**Computed values of mean nearest-neighbour distance, ionisation energy and band gap for films that contain oxygen**

For 12 films that contain oxygen, the mean nearest-neighbour distance, ionisation energy and band gap given below were calculated with PBE, using Quantum ESPRESSO 7.5.

```json
[
  {"crystal": "AlPO4(100)", "crystal structure": "I-4", "film": "5.1 Å", "mean nearest-neighbour distance (Å)": 1.586, "ionisation energy (eV)": 8.4, "band gap (eV)": 5.6},
  {"crystal": "Al2O3(100)", "crystal structure": "C2/m", "film": "11.6 Å", "mean nearest-neighbour distance (Å)": 1.803, "ionisation energy (eV)": 6.9, "band gap (eV)": 4.3},
  {"crystal": "ScAlO3(11-20)", "crystal structure": "R3c", "film": "7.7 Å", "mean nearest-neighbour distance (Å)": 1.895, "ionisation energy (eV)": 6.6, "band gap (eV)": 3.7},
  {"crystal": "SiO2(001)", "crystal structure": "P4_12_12", "film": "8.9 Å", "mean nearest-neighbour distance (Å)": 1.596, "ionisation energy (eV)": 8.1, "band gap (eV)": 3.6},
  {"crystal": "HfTiO4(100)", "crystal structure": "P-42_1m", "film": "9.5 Å", "mean nearest-neighbour distance (Å)": 1.899, "ionisation energy (eV)": 7.5, "band gap (eV)": 3.0},
  {"crystal": "MgO(100)", "crystal structure": "P4_2/mnm", "film": "11.1 Å", "mean nearest-neighbour distance (Å)": 1.924, "ionisation energy (eV)": 5.5, "band gap (eV)": 3.0},
  {"crystal": "TiO2(001)", "crystal structure": "C2/m", "film": "19.0 Å", "mean nearest-neighbour distance (Å)": 1.863, "ionisation energy (eV)": 6.9, "band gap (eV)": 2.5},
  {"crystal": "PbSb2O6(11-20)", "crystal structure": "P-31m", "film": "8.1 Å", "mean nearest-neighbour distance (Å)": 2.022, "ionisation energy (eV)": 7.2, "band gap (eV)": 2.3},
  {"crystal": "AlInHgO4(11-20)", "crystal structure": "R3m", "film": "5.0 Å", "mean nearest-neighbour distance (Å)": 1.877, "ionisation energy (eV)": 6.7, "band gap (eV)": 1.7},
  {"crystal": "Si2SO3(100)", "crystal structure": "–", "film": "8 Å, S at the surface", "mean nearest-neighbour distance (Å)": 1.830, "ionisation energy (eV)": 4.4, "band gap (eV)": 0.7},
  {"crystal": "Ti2O3(100)", "crystal structure": "Pnma", "film": "3.9 Å", "mean nearest-neighbour distance (Å)": 1.955, "ionisation energy (eV)": 4.5, "band gap (eV)": 0.5},
  {"crystal": "CaMnO3(100)", "crystal structure": "Pnma", "film": "8.0 Å", "mean nearest-neighbour distance (Å)": 1.934, "ionisation energy (eV)": 5.5, "band gap (eV)": 0.2}
]
```

Crystals with a higher ionisation energy generally have a larger band gap as well. PbSb2O6(11-20) and ScAlO3(11-20) are one exception. PbSb2O6(11-20) has the higher ionisation energy of the two, 7.2 eV compared with 6.6 eV, while its band gap, 2.3 eV, is smaller than that of ScAlO3(11-20), 3.7 eV.